We calculated the elastic constant C12, lattice parameter c, volume per atom and Young's modulus of 10 crystals with the rutile structure. The method was PBEsol, and the runs were done in GPAW.

| crystal | C12 (GPa) | c (Å) | volume per atom (Å³) | Young's modulus (GPa) |
|---|---|---|---|---|
| VO2 | 239 | 2.82 | 9.734 | 298.1 |
| HfO2 | 202 | 3.22 | 12.547 | 268.5 |
| TiO2 | 199 | 2.95 | 10.384 | 285.6 |
| GeO2 | 190 | 2.89 | 9.485 | 338.8 |
| ZrO2 | 183 | 3.23 | 12.633 | 249.8 |
| SnO2 | 164 | 3.21 | 12.115 | 232.5 |
| ZnF2 | 99 | 3.13 | 11.610 | 97.2 |
| MgF2 | 90 | 3.06 | 10.999 | 129.8 |
| CdF2 | 81 | 3.50 | 15.176 | 52.2 |
| MgH2 | 42 | 3.01 | 9.994 | 81.0 |

The Young's modulus and the elastic constant C12 tend to move together. A higher Young's modulus usually comes with a higher elastic constant C12. There can be exceptions. Compare GeO2 with HfO2. The Young's modulus is 338.8 GPa for GeO2 and 268.5 GPa for HfO2. The elastic constant C12 is 190 GPa for GeO2 and 202 GPa for HfO2. So here the trend breaks, since the elastic constant C12 of GeO2 is lower.

Go down a group with one element: TiO2 285.6 GPa, ZrO2 249.8 GPa, HfO2 268.5 GPa. The Young's modulus does not follow one direction along the way. Now split the table. 6 crystals contain oxygen. Their mean Young's modulus is 278.9 GPa. The others average 90.1 GPa.